This table holds calculated electron affinity, band gap and ionisation energy for 9 sheets that contain bismuth. The calculations used LDA and were run in GPAW. The crystal structures used here had been relaxed beforehand with PBE.

```
crystal,electron affinity (eV),band gap (eV),ionisation energy (eV)
BiSbBr6,4.36,2.470,6.83
SnBiSbSe4,5.33,0.451,5.78
Bi6Te6SeS2,4.90,0.795,5.69
Bi5SbS9,5.64,0.768,6.41
Bi2Te2S,4.87,0.821,5.69
Sc2BiSbTe4Se2,4.93,0.627,5.56
Bi2As4Te3Se6,5.15,0.622,5.77
BiSbI2Br4,4.21,2.380,6.59
BaCaBi2S4F2,4.82,0.777,5.60
```

Crystals with a larger electron affinity mostly have a smaller band gap. Bi5SbS9 does not follow this: its electron affinity is larger than that of Bi2As4Te3Se6 (5.64 eV against 5.15 eV), yet its band gap is larger (0.768 eV against 0.622 eV). The mean band gap is 0.624 eV for the 4 crystals that contain selenium and 1.443 eV for all other crystals in the table.